Calculated ionisation energy, band gap and electron affinity are given for 11 single layers. The calculations were done with PBE in CP2K.

| crystal | ionisation energy (eV) | band gap (eV) | electron affinity (eV) |
|---|---|---|---|
| LuYCl6 | 8.372 | 5.09 | 3.3 |
| YClO | 7.585 | 5.04 | 2.5 |
| Sr3CaCd4Br16 | 7.355 | 3.19 | 4.2 |
| LuBiI6 | 6.582 | 2.89 | 3.7 |
| ZrHfSeS5 | 5.766 | 1.05 | 4.7 |
| Ta2PdS6 | 5.717 | 0.00 | 5.6 |
| BiSb3Te2Se4 | 5.577 | 0.80 | 4.8 |
| HfSe3 | 5.409 | 0.39 | 5.0 |
| ZrSe3 | 5.355 | 0.46 | 4.9 |
| PbSb2Te4 | 5.197 | 0.77 | 4.4 |
| GeSnSb4Te8 | 4.815 | 0.53 | 4.3 |

A tendency is seen between band gap and ionisation energy. Where the band gap is larger, the ionisation energy is mostly higher too. PbSb2Te4 is an exception. Its band gap is larger than that of Ta2PdS6 (0.77 eV against 0.00 eV). Yet its ionisation energy, 5.197 eV, is lower than that of Ta2PdS6, 5.717 eV.

The same kind of deviation is also seen when GeSnSb4Te8 is compared with HfSe3. A larger band gap is computed for GeSnSb4Te8 (0.53 eV against 0.39 eV). Even so, a lower ionisation energy is computed for GeSnSb4Te8 (4.815 eV) than for HfSe3 (5.409 eV). Averaged over the 3 crystals that contain antimony, the ionisation energy is 5.196 eV. Averaged over the others, it is 6.518 eV.